The table lists the density, density of states near the Fermi level, mean nearest-neighbour distance and maximum zone-centre phonon frequency without LO shift of 11 crystals that contain titanium. All values were calculated with LDA in CP2K 2026.2.

| crystal | structure | density (g/cm³) | DOS within 0.2 eV of the Fermi level (states/eV per atom) | mean nearest-neighbour distance (Å) | max. phonon at Γ, no LO shift (cm⁻¹) |
|---|---|---|---|---|---|
| Ti2Ag | I4/mmm | 6.992 | 0.7 | 2.7817 | 303 |
| Ti2InAg | P4mm | 7.705 | 1.0 | 2.7815 | 270 |
| TiTe2 | CdI2 type | 6.607 | 0.5 | 2.7288 | 277 |
| TiCo2Bi | Heusler | 11.159 | 1.4 | 2.6260 | 190 |
| ZrTiPTe2 | R3m | 6.360 | 0.4 | 2.6237 | 376 |
| ZrTiSi2 | P2_1/m | 5.189 | 0.3 | 2.5105 | 428 |
| TiSi | Pnma | 4.458 | 0.3 | 2.4459 | 468 |
| TiVSi2 | P4/mmm | 4.405 | 0.7 | 2.4420 | 452 |
| TiS2 | CdI2 type | 3.591 | 0.2 | 2.3817 | 393 |
| KTi2PC | P4mm | 2.849 | 0.3 | 2.2838 | 612 |
| Ti2N | rutile | 5.168 | 0.5 | 2.0418 | 675 |

- The mean nearest-neighbour distance tends to be larger in crystals whose density is higher.
- TiCo2Bi and Ti2Ag go against this tendency. The density of TiCo2Bi is higher (11.159 g/cm³ against 6.992 g/cm³), yet its mean nearest-neighbour distance is smaller (2.6260 Å against 2.7817 Å).
- The highest density in the table is that of TiCo2Bi, 11.159 g/cm³. The lowest is that of KTi2PC, 2.849 g/cm³.